Calculated with PBEsol in VASP 6.6.1, the change in volume per atom and distance to the site's neighbours of 14 point defects in crystals that contain magnesium are collected in the table below.

<table>
<tr><th>crystal</th><th>crystal structure</th><th>defect</th><th>change in volume (%)</th><th>mean distance to neighbours (Å)</th></tr>
<tr><td>Mg4TeO7</td><td>F-43m</td><td>Al-doped, cell of 24 atoms</td><td>0.452</td><td>1.78</td></tr>
<tr><td>MgZn7O8</td><td>P3m1</td><td>12.5% N</td><td>0.112</td><td>2.00</td></tr>
<tr><td>MgZn2HgS4</td><td>P3m1</td><td>25% N</td><td>−11.872</td><td>2.14</td></tr>
<tr><td>Mg2SO</td><td>P4/mmm</td><td>N-doped, +0.5% biaxial strain in the (001) plane, cell of 32 atoms</td><td>−1.768</td><td>2.17</td></tr>
<tr><td>Mg2MoN2Cl</td><td>P-6m2</td><td>Bi-doped, cell of 24 atoms</td><td>5.510</td><td>2.43</td></tr>
<tr><td>Mg2Zn2Se3S</td><td>P3m1</td><td>12.5% Al</td><td>1.155</td><td>2.45</td></tr>
<tr><td>MgZn3S4</td><td>P3m1</td><td>25% As</td><td>2.772</td><td>2.46</td></tr>
<tr><td>MgCdS2</td><td>R-3m</td><td>Al-doped, cell of 28 atoms</td><td>−1.075</td><td>2.50</td></tr>
<tr><td>MgNi3C</td><td>Pm-3m</td><td>12.5% Li</td><td>−0.658</td><td>2.60</td></tr>
<tr><td>Mg7CdTe2S6</td><td>P3m1</td><td>14.3% Au</td><td>−1.356</td><td>2.61</td></tr>
<tr><td>SrMg2Bi2</td><td>P-3m1</td><td>8.33% Sn</td><td>−0.429</td><td>2.87</td></tr>
<tr><td>MgSe</td><td>zinc blende</td><td>12.5% I</td><td>4.564</td><td>3.06</td></tr>
<tr><td>NaLaMg4Bi4</td><td>P2/m</td><td>6.25% Te</td><td>−0.295</td><td>3.14</td></tr>
<tr><td>Mg</td><td>hcp</td><td>Li-doped, cell of 36 atoms</td><td>−0.454</td><td>3.15</td></tr>
</table>

Sorting by change in volume per atom does not bring the distances to the site's neighbours into any recognisable pattern.